For 8 crystals of space group P3m1, the density of states near the Fermi level and volume per atom given here were calculated with PBE, using the unnamed code. The mean atomic mass follows from the formula, so it is not a calculated result.

| crystal | DOS within 0.2 eV of the Fermi level (states/eV per atom) | volume per atom (Å³) | mean atomic mass (u) |
|---|---|---|---|
| Al6CoNiRu | 0.5 | 15.762 | 42.29 |
| TaSi3Ge2C2 | 0.4 | 15.112 | 54.31 |
| Si3SnPbC3 | 0.2 | 16.447 | 55.77 |
| AlAg | 0.3 | 17.011 | 67.43 |
| In3AsN2 | 0.2 | 19.922 | 74.57 |
| GaInSbP | 0.2 | 28.335 | 84.32 |
| Cd4As2S | 0.1 | 30.301 | 90.22 |
| Hf3Ge2SnC2 | 0.4 | 20.261 | 102.93 |

Of all entries, TaSi3Ge2C2 has the smallest volume per atom at 15.112 Å³, and Cd4As2S the largest at 30.301 Å³. Where the mean atomic mass is higher, the volume per atom is mostly larger as well. Not every pair follows the pattern. For TaSi3Ge2C2 and Al6CoNiRu, the mean atomic masses are 54.31 u and 42.29 u, so TaSi3Ge2C2 has the higher mean atomic mass, yet the volumes per atom are 15.112 Å³ and 15.762 Å³, and the volume per atom of TaSi3Ge2C2 is the smaller one. Among the 3 crystals that contain carbon, the volume per atom averages 17.273 Å³, while the others average 22.266 Å³.